## Mean nearest-neighbour distance and surface energy of selected films with (100) faces

For 10 films with (100) faces I calculated mean nearest-neighbour distance and surface energy with PET-MAD-S 1.6. The runs were done in UPET 0.3.1, and the results are in the table.

```
crystal          crystal structure    film  mean nearest-neighbour distance (Å)  surface energy (J/m²)
Sn4PbTe4Se(100)               I4mm   9.0 Å                                 2.95                   0.20
ZnHgF4(100)                   Cmmm  14.0 Å                                 2.07                   0.37
Li3PS4(100)                  I-42m   8.3 Å                                 2.15                   0.55
Zn5Te4Se(100)                  I-4  18.9 Å                                 2.52                   0.64
BaAgSeF(100)                P4/nmm   8.6 Å                                 2.60                   0.65
GaIn4P5(100)                  Imm2   8.2 Å                                 2.46                   0.72
Al3Ga2As4P(100)              I-4m2   6.0 Å                                 2.41                   0.86
Zr2Au(100)                  I4/mmm   5.0 Å                                 2.90                   2.00
NbW2Si6(100)                  C2/m   8.0 Å                                 2.54                   2.08
Si2SnC3(100)                  Imm2   4.9 Å                                 1.86                   2.49
```

The mean nearest-neighbour distance of Sn4PbTe4Se(100) is the largest in the set (2.95 Å), and that of Si2SnC3(100) is the smallest (1.86 Å). In this set, mean nearest-neighbour distance does not follow surface energy in any clear way.